For a first look at crystals of two elements, the table shows the degree of spin polarisation near the Fermi level and density of states near the Fermi level of 9 of them, as calculated with revPBE in SIESTA 5.4.2. Keep in mind that the structures were first relaxed with PBEsol, and only then were the values calculated with another method. The mean atomic mass only depends on which atoms are in the formula, so it is not part of the calculated results.

| crystal | degree of spin polarisation (%) | DOS within 0.2 eV of the Fermi level (states/eV per atom) | mean atomic mass (u) |
|---|---|---|---|
| MnPd (CsCl type) | 39.39 | 0.514 | 80.68 |
| Fe4Ni (C2/m) | 30.67 | 0.931 | 56.41 |
| Fe3Pt (Cu3Au type) | 59.30 | 1.046 | 90.65 |
| NiAg3 (P-6m2) | 27.18 | 0.582 | 95.58 |
| CoRu (P3m1) | 2.97 | 1.057 | 80.00 |
| CoIr2 (CdI2 type) | 16.32 | 1.054 | 147.79 |
| Ni6Pd (Immm) | 80.80 | 1.591 | 65.51 |
| FeNi3 (I4/mmm) | 68.57 | 0.962 | 57.98 |
| Fe3Ni (Cu3Au type) | 10.90 | 1.291 | 56.56 |

Of all the crystals in the table, Ni6Pd has the highest degree of spin polarisation near the Fermi level, 80.80 %, and CoRu has the lowest, 2.97 %. In this table, the density of states near the Fermi level and the degree of spin polarisation near the Fermi level are not related in any clear way. Fe3Pt and CoRu are close in density of states near the Fermi level, 1.046 states/eV per atom against 1.057 states/eV per atom, yet they differ clearly in degree of spin polarisation near the Fermi level, 59.30 % against 2.97 %.